Using SIESTA with PBE, we obtained the maximum atomic spin moment, density of states near the Fermi level and work function of 6 films that contain cobalt, listed in the table below. All crystals entered the calculations in structures previously relaxed with LDA.

```
crystal          crystal structure                     film  max. spin moment of an atom (μB)  DOS within 0.2 eV of the Fermi level (states/eV per atom)  work function (eV)
MnCo2Si(110)               Heusler                    7.8 Å                              3.32                                                       0.67                4.62
FeCoNiPt(110)                 P4mm                    5.5 Å                              3.11                                                       1.08                4.70
Fe2CoNi(110)                P4/mmm                    3.4 Å                              2.82                                                       1.25                4.32
Co4Cu(001)                    Immm                   12.2 Å                              1.81                                                       1.02                4.01
CoNi2CuPt2(001)                  –  12 Å, Co at the surface                              1.78                                                       1.23                5.17
CoIr(11-20)                   R-3m                    6.5 Å                              1.77                                                       1.38                4.33
```

The density of states near the Fermi level spans from 0.67 states/eV per atom for MnCo2Si(110) to 1.38 states/eV per atom for CoIr(11-20). The density of states near the Fermi level and the maximum atomic spin moment tend to move in opposite directions. Where the density of states near the Fermi level is higher, the maximum atomic spin moment is mostly smaller. Compare FeCoNiPt(110) and Co4Cu(001): the density of states near the Fermi level is 1.08 states/eV per atom for FeCoNiPt(110) and 1.02 states/eV per atom for Co4Cu(001), while the maximum atomic spin moment is 3.11 μB and 1.81 μB. Against the tendency, the maximum atomic spin moment of FeCoNiPt(110) is larger. With densities of states near the Fermi level of 1.25 states/eV per atom and 1.23 states/eV per atom, Fe2CoNi(110) and CoNi2CuPt2(001) are close in density of states near the Fermi level. Their maximum atomic spin moments differ clearly, at 2.82 μB and 1.78 μB.